This table holds density of states near the Fermi level and work function for 11 films with (10-10) faces, all calculated in SIESTA 5.4.2 at the AM05 level.

```
crystal           crystal structure                     film  DOS within 0.2 eV of the Fermi level (states/eV per atom)  work function (eV)
Fe2Ni(10-10)                      –  10 Å, Fe at the surface                                                        1.1               3.929
PtTe2(10-10)              CdI2 type                    7.0 Å                                                        0.2               4.762
CrPdSbAs(10-10)                   –   7 Å, As at the surface                                                        0.6               4.724
Fe4Ni3Ru2(10-10)                  –  10 Å, Ru at the surface                                                        1.4               4.616
Zr2BC(10-10)                   R-3m                    3.9 Å                                                        0.4               3.232
CrPdSb2(10-10)                    –   7 Å, Sb at the surface                                                        0.6               4.533
CrPdSbP(10-10)                    –    7 Å, P at the surface                                                        0.6               4.776
CrPdSiSb(10-10)                   –   7 Å, Si at the surface                                                        0.6               4.286
NiCuSb2(10-10)                P-3m1                    3.5 Å                                                        0.5               4.553
Zn3SeO2(10-10)                    –   8 Å, Se at the surface                                                        0.1               4.073
Mn2Fe4Ni3(10-10)                  –  10 Å, Mn at the surface                                                        1.2               3.535
```

The highest density of states near the Fermi level in the table belongs to Fe4Ni3Ru2(10-10) (1.4 states/eV per atom), the lowest to Zn3SeO2(10-10) (0.1 states/eV per atom). Within these crystals, work function says little about density of states near the Fermi level. Mean density of states near the Fermi level: 1.2 states/eV per atom for the 3 crystals that contain iron, 0.5 states/eV per atom for the rest.